This table collects the calculated Poisson's ratio, Young's modulus and elastic constant C44 of 10 crystals of three elements. VASP 6.6.1 serves for all calculations, which use PBE.

```
crystal,structure,Poisson's ratio,Young's modulus (GPa),C44 (GPa)
Ga3BiAs2,I-4m2,0.26,71.0,34
Al4InP5,R3m,0.27,109.0,38
Cs2HfCl6,Fm-3m,0.28,11.3,5
ZnNi3C,Pm-3m,0.36,163.4,37
CaPbTe2,P4/mmm,0.26,56.0,14
CoPtSi,half-Heusler,0.34,195.2,56
Sc2InN3,I4/mmm,0.23,303.2,134
La2Se2S,P-6m2,0.40,29.3,6
Hg4SeS3,P3m1,0.36,40.0,12
GaAlSb2,R3m,0.25,71.9,25
```

With 303.2 GPa, Sc2InN3 reaches the highest Young's modulus of the set. Cs2HfCl6 marks the other end with 11.3 GPa. A higher elastic constant C44 mostly goes with a higher Young's modulus in this set. Ga3BiAs2 and GaAlSb2 illustrate a departure: the elastic constant C44 is 34 GPa for Ga3BiAs2 and 25 GPa for GaAlSb2, but the Young's modulus of Ga3BiAs2 (71.0 GPa) is lower than that of GaAlSb2 (71.9 GPa).